Computed density of states near the Fermi level, formation energy and volume per atom for crystals of space group P-6m2

We calculated the density of states near the Fermi level, formation energy and volume per atom of 10 crystals of space group P-6m2. The calculations used PBE+D3(BJ) and were run in GPAW.

| crystal | DOS within 0.2 eV of the Fermi level (states/eV per atom) | formation energy (eV/atom) | volume per atom (Å³) |
|---|---|---|---|
| AgGaS2 | 0.4 | -0.150 | 22.907 |
| TaAsBr | 0.5 | -0.300 | 20.535 |
| VSbS4 | 0.5 | -0.416 | 19.232 |
| TaSnSe4 | 0.5 | -0.426 | 22.705 |
| NbInS4 | 1.0 | -0.611 | 20.049 |
| TaTeS | 1.1 | -0.718 | 21.437 |
| VReS4 | 0.9 | -0.728 | 16.190 |
| HfWSe2S2 | 0.2 | -0.919 | 20.473 |
| TiTaS4 | 0.5 | -1.230 | 18.563 |
| VWO4 | 0.3 | -1.954 | 11.028 |

The largest volume per atom belongs to AgGaS2, at 22.907 Å³. The smallest belongs to VWO4, at 11.028 Å³. The formation energy and the volume per atom tend to rise together. A higher formation energy usually comes with a larger volume per atom. VSbS4 and TaTeS break the tendency. With -0.416 eV/atom, VSbS4 has a higher formation energy than TaTeS, which has -0.718 eV/atom. Yet the volume per atom of VSbS4, 19.232 Å³, is smaller than that of TaTeS, 21.437 Å³. TaAsBr and TaSnSe4 form one more exception. The formation energy is higher for TaAsBr (-0.300 eV/atom) than for TaSnSe4 (-0.426 eV/atom). The volume per atom, however, is smaller for TaAsBr. It is 20.535 Å³, compared with 22.705 Å³ for TaSnSe4. The 3 crystals that contain vanadium have a mean volume per atom of 15.483 Å³. The others have a mean of 20.953 Å³.